The table below lists the formation energy, density and volume per atom of 10 crystals that contain molybdenum, calculated with PBEsol in VASP 6.6.1. The mean atomic mass requires no calculation beyond the formula itself.

```json
[
  {"crystal": "ZrMoC (P31m)", "mean atomic mass (u)": 66, "formation energy (eV/atom)": -0.460, "density (g/cm³)": 7.9, "volume per atom (Å³)": 14.040},
  {"crystal": "AlMoN2 (P4/mmm)", "mean atomic mass (u)": 38, "formation energy (eV/atom)": -0.632, "density (g/cm³)": 6.7, "volume per atom (Å³)": 9.370},
  {"crystal": "W2MoS9 (Cmmm)", "mean atomic mass (u)": 63, "formation energy (eV/atom)": -0.059, "density (g/cm³)": 3.8, "volume per atom (Å³)": 27.261},
  {"crystal": "Cr2Mo4CN5 (P3m1)", "mean atomic mass (u)": 47, "formation energy (eV/atom)": -0.546, "density (g/cm³)": 8.5, "volume per atom (Å³)": 9.242},
  {"crystal": "Nb2VMoO6 (R3)", "mean atomic mass (u)": 43, "formation energy (eV/atom)": -2.232, "density (g/cm³)": 6.7, "volume per atom (Å³)": 10.681},
  {"crystal": "WMoO6 (I4/mmm)", "mean atomic mass (u)": 47, "formation energy (eV/atom)": -2.068, "density (g/cm³)": 5.7, "volume per atom (Å³)": 13.726},
  {"crystal": "RuMoN2 (R-3m)", "mean atomic mass (u)": 56, "formation energy (eV/atom)": 0.148, "density (g/cm³)": 9.7, "volume per atom (Å³)": 9.636},
  {"crystal": "MoSO6 (P2_1/m)", "mean atomic mass (u)": 28, "formation energy (eV/atom)": -1.232, "density (g/cm³)": 3.6, "volume per atom (Å³)": 12.846},
  {"crystal": "Ta2Al12WMo (Pmmm)", "mean atomic mass (u)": 60, "formation energy (eV/atom)": -0.255, "density (g/cm³)": 6.6, "volume per atom (Å³)": 15.230},
  {"crystal": "W2Mo2BP (P2_1)", "mean atomic mass (u)": 100, "formation energy (eV/atom)": -0.147, "density (g/cm³)": 12.0, "volume per atom (Å³)": 13.823}
]
```

There is a general tendency for the formation energy to be higher in crystals whose mean atomic mass is higher, with some departures. This does not hold for ZrMoC and RuMoN2. Although the mean atomic mass of ZrMoC is higher (66 u compared with 56 u), its formation energy is lower (-0.460 eV/atom compared with 0.148 eV/atom). Nb2VMoO6 and MoSO6 do not follow the tendency either. For Nb2VMoO6 the mean atomic mass is higher (43 u, as opposed to 28 u for MoSO6), whereas its formation energy is lower, -2.232 eV/atom compared with -1.232 eV/atom. Of the crystals listed, 3 contain oxygen. Their mean formation energy is -1.844 eV/atom, while the others have a mean of -0.279 eV/atom. The highest formation energy in the table belongs to RuMoN2 (0.148 eV/atom), and the lowest to Nb2VMoO6 (-2.232 eV/atom).